For 9 films that contain ruthenium, the work function, surface energy and density of states near the Fermi level were calculated with PBEsol. The calculations were done in Quantum ESPRESSO 7.5. The table shows the results.

| crystal | crystal structure | film | work function (eV) | surface energy (J/m²) | DOS within 0.2 eV of the Fermi level (states/eV per atom) |
|---|---|---|---|---|---|
| Al2RuN3(010) | Pmmn | 4.2 Å | 3.92 | 1.4 | 0.4 |
| TiNbAl2Ru(110) | I4mm | 6.5 Å | 4.30 | 1.9 | 0.6 |
| NiRuSiGe(001) | P2_1 | 13.9 Å | 4.54 | 2.0 | 0.4 |
| VRuSi(110) | half-Heusler | 6.0 Å | 4.31 | 2.2 | 1.3 |
| ZrRu(110) | CsCl type | 13.7 Å | 4.24 | 2.3 | 0.6 |
| AlRu3(010) | Immm | 6.5 Å | 5.03 | 2.4 | 1.0 |
| Al4Co3Ru(110) | P4/mmm | 10.1 Å | 4.94 | 2.5 | 0.7 |
| TaAlRu2(110) | Heusler | 4.3 Å | 4.77 | 2.8 | 0.8 |
| RhRu5(100) | C2/m | 6.5 Å | 5.31 | 2.9 | 1.0 |

Most crystals with a larger work function also show a higher surface energy. This does not have to hold for every pair. The trend does not hold for NiRuSiGe(001) and ZrRu(110). NiRuSiGe(001) has a work function of 4.54 eV, while ZrRu(110) has 4.24 eV. However, NiRuSiGe(001) has a surface energy of 2.0 J/m², which is lower than the 2.3 J/m² of ZrRu(110).